Here 7 crystals that contain titanium appear with their Poisson's ratio and Drude plasma energy, each computed with PBEsol using the unnamed code.

```
crystal   structure  Poisson's ratio  Drude plasma energy (eV)
TiNb2Al      P4/mmm             0.37                     4.353
TiCu           Pmma             0.35                     4.865
Ti2CuMo     Heusler             0.33                     4.655
Ti2RuMo      P4/mmm             0.33                     6.749
TiGa2Ag      P4/mmm             0.30                     4.550
TiTaAlMo       P4mm             0.30                     3.154
MgTiPt2      P4/mmm             0.28                     4.999
```

Knowing the Poisson's ratio tells us little about the Drude plasma energy here. Of all entries, TiNb2Al reaches the highest Poisson's ratio (0.37), while MgTiPt2 stays at the lowest (0.28).